The table lists the mean nearest-neighbour distance, elastic constant C13 and density of 8 crystals that contain molybdenum, calculated with PBEsol in GPAW. The mean atomic mass in the table follows from the formula rather than from the calculations.

\begin{tabular}{lrrrrr}
\hline
crystal & structure & mean nearest-neighbour distance (Å) & C13 (GPa) & mean atomic mass (u) & density (g/cm³) \\
\hline
W2MoC3 & P-6m2 & 2.186 & 186.3 & 83 & 13.5 \\
TaMoC2 & P-6 & 2.105 & 179.6 & 75 & 11.0 \\
HfFe2MoSb2 & R3m & 2.482 & 125.1 & 105 & 10.1 \\
TiAlWMo & P4mm & 2.702 & 143.9 & 89 & 9.5 \\
KAgMo2C2 & P-6m2 & 2.295 & 68.0 & 60 & 6.7 \\
TiMoSi2 & P-6m2 & 2.571 & 148.8 & 50 & 5.7 \\
MoSnSe4 & I-4 & 2.399 & 13.2 & 88 & 5.0 \\
MoTeO6 & P4mm & 1.843 & 42.7 & 40 & 4.9 \\
\hline
\end{tabular}

The elastic constant C13 ranges from 13.2 GPa for MoSnSe4 to 186.3 GPa for W2MoC3. The density and the elastic constant C13 tend to rise together: a higher density usually comes with a higher elastic constant C13. The tendency does not hold for HfFe2MoSb2 and TiMoSi2. Although HfFe2MoSb2 has a higher density (10.1 g/cm³ against 5.7 g/cm³), its elastic constant C13 is lower than that of TiMoSi2 (125.1 GPa against 148.8 GPa).